# Properties of crystals of space group P-43m: density, mean nearest-neighbour distance and band gap

This table collects calculated density, mean nearest-neighbour distance and band gap for 9 crystals of space group P-43m. All values come from r2SCAN calculations carried out in the unnamed plane-wave code.

```
crystal   density (g/cm³)  mean nearest-neighbour distance (Å)  band gap (eV)
AlGa7Pt4           10.336                               2.5595          0.000
Hf3GeO8             9.568                               1.9538          4.896
ZrHf3O8             9.509                               2.0918          4.867
Cu3AsSe4            5.628                               2.3941          0.000
CuAg3I4             5.574                               2.7059          1.547
Zn4Te3S             5.371                               2.4892          1.544
Zn3BeSe4            5.088                               2.3365          2.478
Zn4TeS3             4.650                               2.3935          1.724
Ga3InP4             4.312                               2.3955          1.602
```

Of the crystals listed, CuAg3I4 has the largest mean nearest-neighbour distance, at 2.7059 Å, and Hf3GeO8 the smallest, at 1.9538 Å. On the whole, the band gap is smaller where the mean nearest-neighbour distance is larger. One exception is CuAg3I4: its mean nearest-neighbour distance of 2.7059 Å is larger than the 2.3941 Å of Cu3AsSe4, but its band gap, 1.547 eV, is larger than that of Cu3AsSe4, 0.000 eV.